The following table holds calculated values of the minimum direct gaps for 14 crystals that contain germanium. The calculations were done with HSE06 in VASP 6.6.1. All structures used here had first been relaxed with r2SCAN. The column with the mean atomic mass is given by the formula alone and is not a calculated result.

```
crystal,structure,minimum direct gap (eV),mean atomic mass (u)
Si3Ge,P2_1/m,0.9,39
Si3Ge5,Pm,1.0,56
SiGe2,P3m1,1.5,58
Si5Ge,P3m1,2.2,36
SiGe,Imm2,1.1,50
HfGeO4,P4/nbm,5.9,53
Si5Ge6Sn,P3m1,0.2,58
Si5Ge3,Pmm2,1.2,45
Si2Ge,I4_1/amd,1.1,43
SiGe2P4,P2_1/m,0.2,42
Ge5Te3Se2,R-3m,0.5,90
CaCu2GeSe4,I-42m,1.8,69
Si2Ge3Sn,Pmn2_1,0.6,65
Ti2GePbO6,P4mm,3.6,47
```

Within this table, the mean atomic mass gives no clear indication of the minimum direct gap. For the 10 crystals that contain silicon, the mean minimum direct gap is 1.0 eV. For the remaining ones, it is 3.0 eV.